Below you'll find 9 crystals of space group Fm-3m that contain oxygen with their lattice parameter a and formation energy. These are calculated values. The method was PBE+U, run in VASP.

| crystal | a (Å) | formation energy (eV/atom) |
|---|---|---|
| Ca2VNiO6 | 7.655 | -2.409 |
| Ca2CrReO6 | 7.815 | -2.602 |
| Sr2NbNiO6 | 7.978 | -2.708 |
| Eu2MgWO6 | 8.017 | -2.966 |
| Ba2LuVO6 | 8.241 | -3.250 |
| InFe6O8 | 9.571 | -1.481 |
| Ti3MnO4F6 | 10.317 | -3.274 |
| Hf3MnO4F6 | 10.769 | -3.783 |
| Zr3MnO4F6 | 10.862 | -3.708 |

The formation energy ranges from -3.783 eV/atom for Hf3MnO4F6 to -1.481 eV/atom for InFe6O8. Crystals with a larger lattice parameter a mostly have a lower formation energy. It is a tendency, not a strict rule. InFe6O8 is one case that doesn't fit. Its lattice parameter a of 9.571 Å is larger than the 7.978 Å of Sr2NbNiO6. Its formation energy of -1.481 eV/atom is higher than the -2.708 eV/atom of Sr2NbNiO6. 3 crystals in the table contain fluorine. Their mean formation energy is -3.588 eV/atom, against -2.569 eV/atom for the others.